**Crystals that contain hafnium: formation energy, volume per atom and minimum direct gap**

The formation energy, volume per atom and minimum direct gap of 7 crystals that contain hafnium were calculated with rSCAN. The program was GPAW 26.7.0. The results are in the table. The mean atomic mass is not a calculated result. It follows from the formula.

| crystal | structure | formation energy (eV/atom) | mean atomic mass (u) | volume per atom (Å³) | minimum direct gap (eV) |
|---|---|---|---|---|---|
| HfO2 | fluorite | -3.75 | 70.2 | 10.7 | 4.3 |
| HfSnO4 | Cmmm | -2.84 | 60.2 | 12.3 | 3.1 |
| HfGeO4 | Cmmm | -2.73 | 52.5 | 10.9 | 2.2 |
| HfRhSb | half-Heusler | -1.05 | 134.4 | 20.5 | 1.9 |
| HfSeO | half-Heusler | -1.63 | 91.2 | 17.3 | 1.4 |
| HfRhP | half-Heusler | -1.11 | 104.1 | 17.5 | 1.2 |
| HfRhBi | half-Heusler | -0.74 | 163.5 | 21.7 | 0.6 |

There is a trend. A larger minimum direct gap tends to go with a lower formation energy. HfRhSb has a larger minimum direct gap than HfSeO (1.9 eV against 1.4 eV). Yet its formation energy is higher: -1.05 eV/atom against -1.63 eV/atom.